I calculated the band gaps of 13 crystals that contain aluminium with G0W0@r2SCAN, using VASP, and put the results in the table below. Before these calculations, the geometries had already been relaxed with PBEsol. I didn't compute the mean atomic mass. It is simply worked out from the formula.

| crystal | structure | band gap (eV) | mean atomic mass (u) |
|---|---|---|---|
| AlGaSbAs | R3m | 1.139 | 73.35 |
| AlGa2Au3O6 | C2/m | 1.271 | 71.11 |
| Al3Ga3Sb2As3P | Cm | 1.544 | 65.78 |
| Al3Ga3SbAs3P2 | Cm | 1.818 | 58.22 |
| AlGaAsP | Pmm2 | 1.972 | 50.65 |
| AlGaAsP | R3m | 2.133 | 50.65 |
| Al2Ag2SO3 | C2 | 2.229 | 43.72 |
| AlGa2Ag3O6 | C2/m | 2.385 | 48.84 |
| AlGa2Cu3O6 | C2/m | 2.711 | 37.76 |
| AlAgS2 | I-42d | 3.238 | 49.74 |
| Al2Ag2S3O | C2 | 3.336 | 47.74 |
| LaScAl2O6 | P-3m1 | 5.535 | 33.38 |
| Li3AlGa2O6 | P-31m | 7.110 | 23.60 |

The band gap ranges from 1.139 eV for AlGaSbAs up to 7.110 eV for Li3AlGa2O6. Crystals with a larger band gap mostly have a lower mean atomic mass, though not in every case. I'd point to AlAgS2 and Al2Ag2SO3 as one exception. The band gap is 3.238 eV for AlAgS2 and 2.229 eV for Al2Ag2SO3, while the mean atomic mass is 49.74 u for AlAgS2 and 43.72 u for Al2Ag2SO3, so the mean atomic mass of AlAgS2 is higher despite its larger band gap. Replacing one element by the next one down its group (AlGa2Cu3O6 2.711 eV, AlGa2Ag3O6 2.385 eV, AlGa2Au3O6 1.271 eV) lowers the band gap every time. Averaged over the 5 crystals that contain arsenic, the band gap is 1.721 eV. For the rest it is 3.477 eV.